# Maximum gap near the Fermi level, maximum shift of a host atom and outward shift of the neighbours of point defects in crystals that contain tungsten, a worked exercise

We begin with a table of 10 point defects in crystals that contain tungsten, giving the maximum gap near the Fermi level, maximum shift of a host atom and outward shift of the neighbours of each as calculated with GFN1-xTB in the program tblite.

| crystal | crystal structure | defect | max. gap near the Fermi level (eV) | max. shift of a host atom (Å) | mean outward shift of neighbours (Å) |
|---|---|---|---|---|---|
| W2MoSeS5 | – | W vacancy (next to 5 S and 1 Se), sheet, cell of 26 atoms | 0.71 | 0.098 | 0.01 |
| W4Se5S3 | Cm | S-on-W antisite (site 4 of 4), cell of 24 atoms | 0.32 | 0.106 | 0.00 |
| W2Mo2Se3S5 | Pm | S-on-Mo antisite (next to 5 S and 1 Se), cell of 24 atoms | 0.55 | 0.087 | -0.02 |
| W2Mo2SeS7 | Pm | W-on-Mo antisite (next to 5 S and 1 Se), cell of 24 atoms | 1.26 | 0.034 | -0.03 |
| W2SeS3 | P3m1 | S vacancy (site 3 of 3), cell of 23 atoms | 0.21 | 0.074 | -0.06 |
| W2Se3S | Pmn2_1 | Se vacancy (site 3 of 3), cell of 23 atoms | 0.27 | 0.135 | -0.07 |
| WMoS4 | P-6m2 | S vacancy (next to 3 Mo), +2.25% biaxial strain in the (0001) plane, cell of 23 atoms | 0.29 | 0.139 | -0.09 |
| WMoSeS3 | P3m1 | S vacancy (site 2 of 6), cell of 35 atoms | 0.67 | 0.137 | -0.11 |
| W4Se3S5 | P3m1 | Se vacancy (site 3 of 3), cell of 35 atoms | 0.79 | 0.155 | -0.13 |
| W4Se7S | P3m1 | Se vacancy (site 3 of 7), cell of 35 atoms | 0.44 | 0.175 | -0.14 |

No crystal in the table exceeds the outward shift of the neighbours of the W vacancy in W2MoSeS5, which is 0.01 Å, and none falls below that of the Se vacancy in W4Se7S, which is -0.14 Å. As a general tendency, where the maximum shift of a host atom is larger, the outward shift of the neighbours is smaller. This does not hold for every pair. Although the maximum shift of a host atom of the W vacancy in W2MoSeS5 (0.098 Å) is larger than that of the W-on-Mo antisite in W2Mo2SeS7 (0.034 Å), the outward shift of the neighbours of the W vacancy in W2MoSeS5 is larger: 0.01 Å against -0.03 Å.